Below are band gaps for 17 crystals that contain phosphorus. The values were computed with HSE06, using VASP. The calculations use structures relaxed earlier with PBE+D3(BJ). Mean atomic masses are taken from the formulas, not from the calculations.

| crystal | mean atomic mass (u) | band gap (eV) |
|---|---|---|
| Al2AsPSe4S4 (P-4) | 50.33 | 2.22 |
| HfPI (P3m1) | 112.12 | 2.21 |
| P2Se3 (P2_1/c) | 59.77 | 2.15 |
| B4PN3 (Pmm2) | 14.53 | 2.13 |
| Be2PI (R3m) | 43.97 | 1.90 |
| AuAsP2Se7 (C2) | 80.60 | 1.10 |
| Zn4P2IBr (P3m1) | 66.28 | 1.01 |
| AlInPCl (R3m) | 52.06 | 0.97 |
| Zn2PBr (P3m1) | 60.41 | 0.73 |
| P2Se3 (C2/m) | 59.77 | 0.62 |
| B4PN3 (P-6m2) | 14.53 | 0.38 |
| Al4B4AsP3N4 (P-6m2) | 23.44 | 0.37 |
| VInP2I2 (Pm) | 80.25 | 0.31 |
| Cd2SbPTe6 (Cm) | 114.32 | 0.00 |
| AlPN2 (P-6m2) | 21.49 | 0.00 |
| B4As2PN (Pmm2) | 29.76 | 0.00 |
| AlBP2 (P-3m1) | 24.93 | 0.00 |

Mean atomic mass and band gap show no clear relation in this table. Similar mean atomic mass, different band gap: HfPI (112.12 u, 2.21 eV) and Cd2SbPTe6 (114.32 u, 0.00 eV).